For 10 crystals of space group P3m1, the minimum direct gaps were calculated with PBE, using FLEUR MaX-R8.1, and are given in the following table. Structural relaxation preceded the calculations and was carried out with PBEsol. Mean atomic masses are included for reference. They are fixed by the formula and are not calculated quantities.

| crystal | minimum direct gap (eV) | mean atomic mass (u) |
|---|---|---|
| CdPb2Te2Se | 1.35 | 143.5 |
| MgCdTe2 | 1.39 | 98.0 |
| MgCdHgSe3 | 0.31 | 95.7 |
| CaInAs | 0.66 | 76.6 |
| ZnBeTeSe | 1.43 | 70.2 |
| ScBiO3 | 1.45 | 60.4 |
| GaInN2 | 0.37 | 53.1 |
| MgCdS2 | 2.03 | 50.2 |
| Mg2SeS | 2.89 | 39.9 |
| GaAl3N4 | 3.36 | 25.8 |

The largest minimum direct gap in the table belongs to GaAl3N4, with 3.36 eV, and the smallest to MgCdHgSe3, with 0.31 eV. A larger minimum direct gap goes, as a rule, with a lower mean atomic mass.

Of MgCdTe2 and GaInN2, it is MgCdTe2 that has the larger minimum direct gap (1.39 eV, against 0.37 eV for GaInN2). Its mean atomic mass, however, is higher: 98.0 u against 53.1 u. Another case of this kind concerns CdPb2Te2Se and MgCdHgSe3. Although the minimum direct gap of CdPb2Te2Se (1.35 eV) is larger than that of MgCdHgSe3 (0.31 eV), the mean atomic mass of CdPb2Te2Se, 143.5 u, is higher than the 95.7 u found for MgCdHgSe3.